Crystals that contain oxygen: isotopically pure lattice thermal conductivity at 300 K and longitudinal speed of sound

The table lists isotopically pure lattice thermal conductivity at 300 K and longitudinal speed of sound for 8 crystals that contain oxygen. We compute every value with PET-OMAD-S, running UPET.

\begin{tabular}{lrr}
\hline
crystal & lattice thermal conductivity at 300 K, single isotopes (W/(m K)) & longitudinal speed of sound (km/s) \\
\hline
MgSnB2O6 (R-3) & 15.38 & 7.63 \\
CaMg3O4 (Pm-3m) & 13.07 & 9.09 \\
MgCdO2 (Pmmn) & 5.65 & 6.13 \\
SiO2 (P3\_221) & 5.41 & 5.86 \\
YTaO4 (C2/c) & 5.13 & 5.84 \\
NaTlO2 (R-3m) & 4.66 & 4.04 \\
SrWO4 (I4\_1/a) & 2.31 & 4.14 \\
LaTaO4 (C2/c) & 2.18 & 4.91 \\
\hline
\end{tabular}

If we scan the longitudinal speed of sound column, CaMg3O4 comes out on top and NaTlO2 ends up at the bottom. Isotopically pure lattice thermal conductivity at 300 K and longitudinal speed of sound tend to move together here: a higher isotopically pure lattice thermal conductivity at 300 K usually comes with a higher longitudinal speed of sound.

One exception shows up with NaTlO2 and LaTaO4: NaTlO2 has the higher isotopically pure lattice thermal conductivity at 300 K (4.66 W/(m K) against 2.18 W/(m K)), and still its longitudinal speed of sound is lower, 4.04 km/s against 4.91 km/s. We get a mean longitudinal speed of sound of 7.62 km/s for the 3 crystals that contain magnesium and 4.96 km/s for all the others.